The table below lists 6 crystals of two elements with their elastic constant C11, density of states near the Fermi level and Young's modulus, all calculated with vdW-DF-cx in VASP 6.6.1.

| crystal | C11 (GPa) | DOS within 0.2 eV of the Fermi level (states/eV per atom) | Young's modulus (GPa) |
|---|---|---|---|
| BaAl2 (cubic Laves) | 88.55 | 0.6 | 79.70 |
| LaIn3 (Cu3Au type) | 95.25 | 0.5 | 82.29 |
| LaAl2 (cubic Laves) | 145.41 | 0.6 | 116.62 |
| ZrRu (CsCl type) | 353.80 | 0.3 | 224.50 |
| NbC (rock salt) | 694.45 | 0.4 | 505.61 |
| VC (rock salt) | 695.77 | 0.6 | 546.38 |

Of all entries, VC has the highest elastic constant C11 (695.77 GPa), while the elastic constant C11 of BaAl2 is lowest (88.55 GPa). The order by elastic constant C11 and the order by Young's modulus are identical for every crystal in the table.